## Data set of crystals of space group C2/m that contain silver: lattice parameter c, density and band gap

The lattice parameter c, density and band gap listed here for 7 crystals of space group C2/m that contain silver are calculated values. We obtained them with HSE06 in the unnamed plane-wave code. The mean atomic mass in the table is not a result of the calculations. It follows directly from the formula.

| crystal | c (Å) | density (g/cm³) | band gap (eV) | mean atomic mass (u) |
|---|---|---|---|---|
| TaAg5 | 8.550 | 11.416 | 0.00 | 120.05 |
| Ba2SrCaAg4Bi4 | 8.559 | 7.445 | 0.00 | 139.15 |
| NiCuAg2Sn4 | 7.291 | 8.253 | 0.00 | 101.60 |
| Na7Ag2P3 | 8.836 | 1.753 | 0.98 | 39.13 |
| LaGa2Ag3O6 | 6.494 | 6.881 | 2.25 | 58.16 |
| AlGa2Ag3O6 | 6.394 | 6.934 | 2.33 | 48.84 |
| La2GaAg3O6 | 6.487 | 6.375 | 3.22 | 63.93 |

The band gap and the lattice parameter c mostly move in opposite directions: a larger band gap usually comes with a smaller lattice parameter c. Na7Ag2P3 and TaAg5 go against this tendency. Na7Ag2P3 has the larger band gap of the two (0.98 eV against 0.00 eV), yet its lattice parameter c (8.836 Å) is larger than that of TaAg5 (8.550 Å). Of the crystals in the table, 3 contain oxygen. Their band gap averages 2.60 eV, while the other crystals average 0.24 eV.